For 14 films that contain oxygen, the minimum direct gap, ionisation energy and electron affinity were computed at the PBE+D3(BJ) level in CP2K 2026.2 and are listed here. All calculations started from structures that had been relaxed with PBE.

```
crystal          crystal structure    film  minimum direct gap (eV)  ionisation energy (eV)  electron affinity (eV)
KSbO3(11-20)                   R-3   8.2 Å                     2.08                   6.049                   3.972
CsLiTeO4(100)                  I-4   6.0 Å                     3.10                   5.713                   2.610
AlGaO3(11-20)                  R-3   7.4 Å                     2.17                   7.141                   4.973
ZnSnO3(0001)                   R-3   4.8 Å                     2.44                   6.894                   4.507
LaCuSO(100)                 P4/nmm   8.0 Å                     1.93                   3.970                   2.226
Cs2O(11-20)                   R-3m  10.7 Å                     0.57                   2.079                   1.540
Lu2O3(0001)                  P-3m1   5.8 Å                     3.67                   6.439                   3.039
KBrO3(11-20)                   R3m   9.1 Å                     4.18                   6.610                   2.455
Ga2O3(100)                    C2/m  18.2 Å                     1.95                   7.149                   5.211
BaMgC2O6(11-20)               R-3m   5.1 Å                     3.93                   6.344                   2.413
ZnCdO2(11-20)                  R3m   6.9 Å                     0.93                   5.800                   4.869
MgZnO2(11-20)                 P3m1   8.2 Å                     2.11                   5.732                   3.630
SnSiO4(100)                   P2_1   9.3 Å                     2.57                   8.090                   5.535
LiAlO2(11-20)                 R-3m   8.5 Å                     3.53                   5.861                   2.327
```

At the top of the range for electron affinity was SnSiO4(100) with 5.535 eV. At the bottom was Cs2O(11-20) with 1.540 eV. As a tendency, a larger electron affinity went with a higher ionisation energy in this table. An exception to this was found in ZnCdO2(11-20) compared with KBrO3(11-20): 4.869 eV against 2.455 eV for the electron affinity, which is larger for ZnCdO2(11-20), but 5.800 eV against 6.610 eV for the ionisation energy, which is lower for ZnCdO2(11-20).